We calculated the mean nearest-neighbour distance, density of states near the Fermi level and density of 10 crystals that contain niobium with PW91, using SIESTA, and collected the results in the table below. We list the mean atomic mass for reference. It is taken from the formula rather than computed.

| crystal | structure | mean nearest-neighbour distance (Å) | DOS within 0.2 eV of the Fermi level (states/eV per atom) | density (g/cm³) | mean atomic mass (u) |
|---|---|---|---|---|---|
| NbPF | Cmmm | 2.30 | 0.46 | 4.755 | 47.6 |
| NbO2 | rutile | 2.03 | 0.54 | 5.761 | 41.6 |
| Ti2NbN3 | Immm | 2.13 | 0.43 | 6.329 | 38.4 |
| NbH2 | fluorite | 1.98 | 0.34 | 6.644 | 31.6 |
| Nb3Sn | Cu3Au type | 2.99 | 1.04 | 8.694 | 99.4 |
| TaNb2C3 | Immm | 2.23 | 0.34 | 9.866 | 67.1 |
| Nb3AlPtMo3 | R3 | 2.60 | 1.23 | 9.902 | 98.6 |
| HfNbCN | P3m1 | 2.25 | 0.17 | 10.626 | 74.4 |
| HfNb2WN2 | P4mm | 2.22 | 0.79 | 11.807 | 96.0 |
| HfTa2NbN4 | P2/m | 2.21 | 0.40 | 12.927 | 86.2 |

Broadly speaking, the crystals whose mean atomic mass is higher are also the ones whose mean nearest-neighbour distance is larger. For HfNb2WN2 against NbPF it works the other way: the higher mean atomic mass belongs to HfNb2WN2 (96.0 u against 47.6 u), but the mean nearest-neighbour distance of HfNb2WN2 is smaller (2.22 Å against 2.30 Å). Looking at the mean nearest-neighbour distance, Nb3Sn comes out on top with 2.99 Å, and NbH2 comes last with 1.98 Å. These results do not tell us which of the crystals can be made. Some of them exist only on paper.